This table covers 6 crystals that contain antimony and gives Young's modulus, band gap and transverse speed of sound for each. The values come from r2SCAN+D3(BJ) calculations run in GPAW.

| crystal | structure | Young's modulus (GPa) | band gap (eV) | transverse speed of sound (km/s) |
|---|---|---|---|---|
| AlGa2Sb3 | I-4m2 | 86.43 | 0.9 | 2.59 |
| AlGaSbAs | Pmm2 | 98.07 | 0.5 | 2.86 |
| AlIn3Sb4 | Pmm2 | 65.07 | 0.6 | 2.17 |
| AlGaSbP | Pmm2 | 105.57 | 0.6 | 3.13 |
| GaIn3Sb2P2 | Amm2 | 74.66 | 0.0 | 2.34 |
| GaIn3Sb4 | Amm2 | 61.69 | 0.0 | 2.05 |

Sorted by transverse speed of sound, the crystals fall in exactly the same order as sorted by Young's modulus. Averaged over the 3 crystals that contain indium, the transverse speed of sound is 2.19 km/s. Over all other crystals it is 2.86 km/s.